# Minimum direct gap and ionisation energy of films with (11-20) faces: calculated values

I ran PBE calculations in VASP for 7 films with (11-20) faces, and the table gives their minimum direct gap and ionisation energy.

| crystal | crystal structure | film | minimum direct gap (eV) | ionisation energy (eV) |
|---|---|---|---|---|
| Al2InN3(11-20) | P3m1 | 6.5 Å | 1.21 | 5.328 |
| Sr2SO(11-20) | R-3m | 5.9 Å | 1.47 | 3.834 |
| In3SbAsP(11-20) | P3m1 | 8.9 Å | 0.82 | 4.851 |
| CdTe(11-20) | wurtzite | 4.7 Å | 2.21 | 5.583 |
| LaLuO3(11-20) | P3m1 | 3.8 Å | 3.06 | 4.571 |
| Ga3InP4(11-20) | P3m1 | 7.9 Å | 1.85 | 5.486 |
| Li4IN(11-20) | R-3m | 7.7 Å | 1.69 | 3.926 |

The highest ionisation energy in the table belongs to CdTe(11-20) (5.583 eV), the lowest to Sr2SO(11-20) (3.834 eV). Knowing the minimum direct gap of a crystal in this set says little about its ionisation energy. For the crystals that contain indium, 3 in all, the mean ionisation energy comes to 5.222 eV, against 4.479 eV for the remaining ones.